Calculations with r2SCAN in VASP give the maximum gap near the Fermi level, maximum atomic spin moment, change in volume per atom and distance to the site's neighbours of the 11 point defects in crystals that contain oxygen shown in the table.

```
crystal        crystal structure                      defect  max. gap near the Fermi level (eV)  max. spin moment of an atom (μB)  change in volume (%)  mean distance to neighbours (Å)
HfSn3O8                     C222                     4.17% N                                2.05                               0.6                   0.6                           2.1170
HfSiO4                  I4_1/amd                      25% Na                                4.63                               0.4                   3.6                           2.3535
MgZnMo2O8                     P2   V-doped, cell of 24 atoms                                2.38                               0.2                  -1.3                           1.7880
K2Al2Sb2O7                 P-3m1  Sn-doped, cell of 26 atoms                                2.38                               0.3                   1.1                           1.9603
Zr3HfO8                    P-4m2                     8.33% Y                                4.71                               0.1                   1.0                           2.2505
BaTiO3                      P4mm                      25% Mg                                2.75                               0.2                   1.3                           2.1102
CaH2CClO3                   C2/m  Te-doped, cell of 32 atoms                                2.00                               0.5                   4.0                           2.3336
Ba4Zr2HfTiO12               I4mm                     4.17% N                                1.49                               0.5                   0.9                           2.1359
Mg2TiGeO6                     R3  Ga-doped, cell of 40 atoms                                3.70                               0.1                   0.7                           1.9982
Si2N2O                    Cmc2_1  Rh-doped, cell of 30 atoms                                2.68                               0.5                   2.0                           1.9358
WO3                       P4/ncc  Lu-doped, cell of 32 atoms                                0.59                               1.0                   7.5                           2.1145
```

Crystals with a larger maximum gap near the Fermi level generally have a smaller maximum atomic spin moment. HfSiO4 with 25% Na departs from this: its maximum gap near the Fermi level is larger than that of V-doped MgZnMo2O8 (4.63 eV against 2.38 eV), yet its maximum atomic spin moment is larger (0.4 μB against 0.2 μB). The comparison of HfSn3O8 with 4.17% N with Ba4Zr2HfTiO12 with 4.17% N also runs counter to the tendency. The maximum gap near the Fermi level of HfSn3O8 with 4.17% N is larger (2.05 eV against 1.49 eV), while its maximum atomic spin moment (0.6 μB) is larger than that of Ba4Zr2HfTiO12 with 4.17% N (0.5 μB). Of the crystals listed, Zr3HfO8 with 8.33% Y has the largest maximum gap near the Fermi level (4.71 eV) and Lu-doped WO3 the smallest maximum gap near the Fermi level (0.59 eV).